For 9 crystals that contain manganese, the band gap on the k-point mesh, volume per atom and formation energy were computed at the PBE+U level with VASP 6.6.1. The values are given in the table. Zero stands for any gap under 0.1 eV. The column for mean atomic mass followed from the composition alone and did not depend on the calculations.

| crystal | structure | gap on the k-point mesh (eV) | mean atomic mass (u) | volume per atom (Å³) | formation energy (eV/atom) |
|---|---|---|---|---|---|
| NaMnPbO4 | Cmcm | 0.6 | 49.9 | 15.75 | -1.62 |
| Na2MnZnF6 | P4/mmm | 2.3 | 28.0 | 14.11 | -2.80 |
| VMn3Sn2O8 | C2/m | 0.0 | 41.5 | 13.05 | -1.93 |
| HfMnCu2F8 | I-4 | 0.4 | 42.7 | 12.49 | -2.81 |
| Sr2Mn6O13 | C2/m | 0.0 | 33.9 | 12.21 | -2.17 |
| MnFeGe2O6 | C2/c | 1.5 | 35.2 | 12.21 | -2.02 |
| Sr2NdMn3O9 | C2/c | 0.0 | 41.9 | 11.74 | -2.66 |
| CaTb3Mn4O12 | Pm | 0.0 | 46.4 | 11.51 | -2.92 |
| LiMnF3 | P6_322 | 4.5 | 23.8 | 11.32 | -3.04 |

Among these crystals, the volume per atom was largest for NaMnPbO4, with 15.75 Å³, and smallest for LiMnF3, with 11.32 Å³. In general, a larger volume per atom went together with a higher formation energy, although not in every case. One deviation concerned Na2MnZnF6 and MnFeGe2O6. Although Na2MnZnF6 had the larger volume per atom, with 14.11 Å³ against 12.21 Å³, its formation energy (-2.80 eV/atom) was lower than that of MnFeGe2O6 (-2.02 eV/atom).